# Overview of volume per atom and formation energy in crystals that contain dysprosium

We ran PBE calculations in VASP 6.6.1 for 12 crystals that contain dysprosium, and the table shows the resulting volume per atom and formation energy. The mean atomic mass is not a calculated result. It follows directly from the formula. Measured volumes are usually a little smaller than those from PBE, so measured densities are usually a little higher.

<table>
<tr><th>crystal</th><th>structure</th><th>volume per atom (Å³)</th><th>formation energy (eV/atom)</th><th>mean atomic mass (u)</th></tr>
<tr><td>DyMnAl4</td><td>Pmma</td><td>17.66</td><td>-0.36</td><td>54.2</td></tr>
<tr><td>DyGa2Ni3</td><td>P-62m</td><td>15.06</td><td>-0.56</td><td>79.7</td></tr>
<tr><td>Dy2AlFe2Ge4</td><td>Cmce</td><td>17.37</td><td>-0.43</td><td>83.8</td></tr>
<tr><td>Dy6Al8Ga8Fe7</td><td>I4/mmm</td><td>16.85</td><td>-0.35</td><td>73.8</td></tr>
<tr><td>DyY2CoGe2</td><td>Pnma</td><td>22.18</td><td>-0.74</td><td>90.8</td></tr>
<tr><td>Dy2Co2Pb</td><td>P4/mbm</td><td>20.53</td><td>-0.25</td><td>130.0</td></tr>
<tr><td>Dy2VAu2</td><td>P4/mbm</td><td>23.05</td><td>-0.42</td><td>154.0</td></tr>
<tr><td>Dy2Ti3Ni9As7</td><td>P-6</td><td>14.43</td><td>-0.78</td><td>72.4</td></tr>
<tr><td>Dy3In5Co6</td><td>Immm</td><td>18.63</td><td>-0.19</td><td>101.1</td></tr>
<tr><td>DyY9In3Fe</td><td>P6_3/mmc</td><td>28.40</td><td>-0.28</td><td>97.4</td></tr>
<tr><td>Dy6Mn8Be15</td><td>R3m</td><td>13.38</td><td>0.00</td><td>53.4</td></tr>
<tr><td>DyNi5Sn</td><td>P6_3/mmc</td><td>14.26</td><td>-0.37</td><td>82.1</td></tr>
</table>

The formation energy spans from -0.78 eV/atom for Dy2Ti3Ni9As7 up to 0.00 eV/atom for Dy6Mn8Be15. The formation energy does not follow the mean atomic mass in any obvious pattern within this set. The mean formation energy is -0.57 eV/atom for the 3 crystals that contain nickel and -0.34 eV/atom for all the others.